Calculations with PBEsol in Elk 10.4.9 supplied the band gap, effective electron mass and effective hole mass for the 14 crystals with the rock-salt structure listed here.

```json
[
  {"crystal": "RbH", "band gap (eV)": 2.69, "electron mass (mₑ)": 0.458, "hole mass (mₑ)": 0.83},
  {"crystal": "AgBr", "band gap (eV)": 0.49, "electron mass (mₑ)": 0.182, "hole mass (mₑ)": 0.50},
  {"crystal": "BaTe", "band gap (eV)": 1.47, "electron mass (mₑ)": 0.357, "hole mass (mₑ)": 0.37},
  {"crystal": "NaCl", "band gap (eV)": 5.00, "electron mass (mₑ)": 0.390, "hole mass (mₑ)": 1.26},
  {"crystal": "CaSe", "band gap (eV)": 1.88, "electron mass (mₑ)": 0.375, "hole mass (mₑ)": 0.38},
  {"crystal": "SrS", "band gap (eV)": 2.29, "electron mass (mₑ)": 0.401, "hole mass (mₑ)": 0.50},
  {"crystal": "CsH", "band gap (eV)": 2.07, "electron mass (mₑ)": 0.440, "hole mass (mₑ)": 0.62},
  {"crystal": "AgCl", "band gap (eV)": 0.72, "electron mass (mₑ)": 0.254, "hole mass (mₑ)": 0.63},
  {"crystal": "NaF", "band gap (eV)": 6.19, "electron mass (mₑ)": 0.558, "hole mass (mₑ)": 2.34},
  {"crystal": "SrO", "band gap (eV)": 3.20, "electron mass (mₑ)": 0.503, "hole mass (mₑ)": 0.82},
  {"crystal": "NaBr", "band gap (eV)": 4.08, "electron mass (mₑ)": 0.307, "hole mass (mₑ)": 0.96},
  {"crystal": "KCl", "band gap (eV)": 5.13, "electron mass (mₑ)": 0.436, "hole mass (mₑ)": 1.56},
  {"crystal": "PbTe", "band gap (eV)": 0.65, "electron mass (mₑ)": 0.123, "hole mass (mₑ)": 0.10},
  {"crystal": "BaSe", "band gap (eV)": 1.85, "electron mass (mₑ)": 0.398, "hole mass (mₑ)": 0.46}
]
```

The spread in band gap is bounded by AgBr, at 0.49 eV, and NaF, at 6.19 eV. As a rule, though not without exceptions, the effective hole mass rises with the band gap. The tendency does not hold everywhere. For BaTe, the band gap is 1.47 eV, above the 0.49 eV of AgBr, but the effective hole mass of BaTe, 0.37 mₑ, is smaller than that of AgBr, 0.50 mₑ. The 3 crystals that contain sodium have a mean band gap of 5.09 eV, the others one of 2.04 eV. The sequence NaF 6.19 eV, NaCl 5.00 eV, NaBr 4.08 eV exchanges one element for the next one down its group, and the band gap decreases steadily along the way.